Using PBE in the unnamed code, the density, effective electron mass and lattice parameter b were calculated for 16 crystals of space group P1 that contain nitrogen, and these values make up the table below. Unlike the other columns, the mean atomic mass was not calculated but taken from the formula of each crystal.

| crystal | density (g/cm³) | electron mass (mₑ) | b (Å) | mean atomic mass (u) |
|---|---|---|---|---|
| HfSi4PbN8 | 6.3 | 0.422 | 5.8568 | 44 |
| YGa9In2N12 | 6.0 | 0.130 | 6.6774 | 46 |
| Y2Ga9InN12 | 5.7 | 0.147 | 6.7270 | 45 |
| SiGe4SnN8 | 5.5 | 0.205 | 6.0003 | 39 |
| Zn4SiGe3N8 | 5.3 | 0.212 | 5.5039 | 39 |
| Al3GaIn2N6 | 5.2 | 0.208 | 5.6860 | 39 |
| SiGe3Sn4N8 | 5.1 | 0.505 | 6.3837 | 52 |
| Y2Al2GaInN6 | 5.0 | 0.365 | 5.9662 | 42 |
| Zn4Si3GeN8 | 4.8 | 0.288 | 5.4126 | 33 |
| TaNbAl2N4O2 | 4.2 | 3.008 | 5.8329 | 42 |
| SiGe3N4O2 | 4.0 | 0.375 | 5.4435 | 33 |
| Mg4SiGe3N8 | 3.8 | 0.277 | 5.5355 | 28 |
| Si9Ge3N16 | 3.7 | 0.496 | 7.9236 | 25 |
| Mg2Zn2Si4P3N5 | 3.4 | 0.607 | 5.9973 | 28 |
| Mg2Zn2Si4P5N3 | 3.1 | 0.281 | 6.2468 | 31 |
| MgZnSi2P3N | 3.0 | 0.294 | 6.3441 | 32 |

The lattice parameter b ranges from 5.4126 Å for Zn4Si3GeN8, which has the smallest lattice parameter b, up to 7.9236 Å for Si9Ge3N16, which has the largest lattice parameter b. The mean atomic mass does not follow the lattice parameter b in any obvious pattern across this set of crystals. A useful comparison is between Y2Al2GaInN6 and Mg2Zn2Si4P3N5: their lattice parameter b is very similar at 5.9662 Å and 5.9973 Å, while their mean atomic mass is clearly different at 42 u and 28 u.

It is known that PBE tends to overestimate volumes slightly, so the resulting densities are somewhat too low.